### The effective electron mass and volume per atom of crystals of space group I4/mmm that contain fluorine

Listed below are 7 crystals of space group I4/mmm that contain fluorine together with their effective electron mass and volume per atom, as calculated in CP2K 2026.2 at the LDA level.

```
crystal     electron mass (mₑ)  volume per atom (Å³)
Cd3Br4F2                  0.24                  28.9
Zn2CdBr4F2                0.25                  23.4
ZnCd2Br4F2                0.25                  28.6
Zn3Br4F2                  0.26                  23.0
SnF4                      0.51                  12.2
Na2MnF4                   0.56                  13.5
NaBrF                     0.60                  18.0
```

The volume per atom and the effective electron mass tend to move in opposite directions: a larger volume per atom mostly goes with a smaller effective electron mass. The trend does not hold for NaBrF and SnF4. Although the volume per atom of NaBrF is larger (18.0 Å³ against 12.2 Å³), its effective electron mass of 0.60 mₑ is larger than the 0.51 mₑ of SnF4. The mean volume per atom is 27.0 Å³ among the 3 crystals that contain cadmium and 16.7 Å³ among those that do not. The volume per atom ranges from 12.2 Å³ for SnF4 up to 28.9 Å³ for Cd3Br4F2.